Crystals of two elements: elastic constant C33 and basal-plane thermal expansion coefficient at 300 K

What follows are the calculated elastic constant C33 and basal-plane thermal expansion coefficient at 300 K of 13 crystals of two elements. The method was PBEsol, and the program was VASP.

\begin{tabular}{lrrr}
\hline
crystal & structure & C33 (GPa) & basal-plane thermal expansion coefficient at 300 K (×10⁻⁶/K) \\
\hline
Ag2H & CdI2 type & 183.23 & 24 \\
AlAg & NiAs type & 201.05 & 20 \\
YZn5 & P6/mmm & 185.92 & 16 \\
ScCu2 & I4/mmm & 185.19 & 15 \\
TiS & NiAs type & 328.61 & 13 \\
NiCu3 & P-6m2 & 320.21 & 13 \\
NiCu & R-3m & 359.15 & 11 \\
PtSn & NiAs type & 306.61 & 10 \\
CrSi2 & P6\_222 & 439.52 & 8 \\
NbMo3 & P4/mmm & 460.98 & 5 \\
TaMo2 & I4/mmm & 435.53 & 5 \\
NbW2 & I4/mmm & 451.76 & 4 \\
SnC & wurtzite & 298.41 & 4 \\
\hline
\end{tabular}

The elastic constant C33 and the basal-plane thermal expansion coefficient at 300 K mostly pull in opposite directions. A higher elastic constant C33 usually comes with a smaller basal-plane thermal expansion coefficient at 300 K. NiCu and SnC go against this tendency. NiCu has the higher elastic constant C33, 359.15 GPa against 298.41 GPa. Yet its basal-plane thermal expansion coefficient at 300 K is larger, 11 ×10⁻⁶/K against 4 ×10⁻⁶/K. The tendency also breaks down for AlAg and ScCu2. With 201.05 GPa, AlAg has a higher elastic constant C33 than ScCu2, which has 185.19 GPa. Even so, the basal-plane thermal expansion coefficient at 300 K of AlAg is larger, at 20 ×10⁻⁶/K versus 15 ×10⁻⁶/K. By elastic constant C33, Ag2H and ScCu2 are close to twins, at 183.23 GPa and 185.19 GPa. By basal-plane thermal expansion coefficient at 300 K, they are clearly apart, at 24 ×10⁻⁶/K and 15 ×10⁻⁶/K. The elastic constant C33 spans a range from 183.23 GPa for Ag2H to 460.98 GPa for NbMo3.